We calculated the density and lattice parameter a for 10 crystals with the rutile structure with CHGNet 0.3.0 in the chgnet package. The results are given in the table. The column for mean atomic mass did not come from the calculations. It was worked out from the formula.

```
crystal,density (g/cm³),mean atomic mass (u),a (Å)
SiO2,4.14,20,4.23
GeO2,5.95,35,4.48
NbO2,5.65,42,5.01
PdO2,6.79,46,4.58
SnO2,6.62,50,4.83
RuS2,5.25,55,5.35
CeO2,5.96,57,5.13
Zr2N,6.63,65,5.47
TaO2,9.84,71,5.01
PbO2,8.96,80,5.09
```

As a rule, though not without exceptions, the crystals with the larger lattice parameter a were also those with the higher mean atomic mass. One exception was RuS2. Its lattice parameter a of 5.35 Å was larger than the 5.01 Å of TaO2, but its mean atomic mass of 55 u was lower than the 71 u of TaO2. The values SiO2 4.23 Å, GeO2 4.48 Å, SnO2 4.83 Å, PbO2 5.09 Å showed the lattice parameter a rising at each step as one element was taken further down its group. The largest lattice parameter a in the table belonged to Zr2N, at 5.47 Å, while SiO2 had the smallest lattice parameter a, at 4.23 Å.